## Calculated minimum direct gaps of crystals that contain titanium

Calculated minimum direct gaps are tabulated for 12 crystals that contain titanium. Calculations were done with PBEsol+U in VASP. The crystal structures had been relaxed with a different method, r2SCAN, before these calculations. The mean atomic mass is given by the chemical formula alone and was not calculated.

```
crystal     structure  minimum direct gap (eV)  mean atomic mass (u)
TiRuO3            R3c                     0.72                    39
Hf2TiGeO8          P2                     3.35                    50
TiGeO4         P2_1/c                     2.04                    31
ZrHfTi2O8          Cm                     3.77                    41
ZrTi3O8          P2/m                     2.35                    30
ZrHfTi2O8        Pmm2                     2.68                    41
TiSi2GeO8        P3m1                     4.66                    25
TiVO3             R3c                     1.24                    29
Ti2GeSnO8          P3                     3.68                    35
TiSnPb2O6       Fm-3m                     2.56                    68
CaTiO3         I4/mcm                     2.87                    27
Ba2SrTi3O9       Cmmm                     2.44                    43
```

The mean atomic mass and the minimum direct gap vary independently of each other in this set, as far as can be seen. The mean minimum direct gap is 3.43 eV for the 4 crystals that contain germanium and 2.33 eV for all others.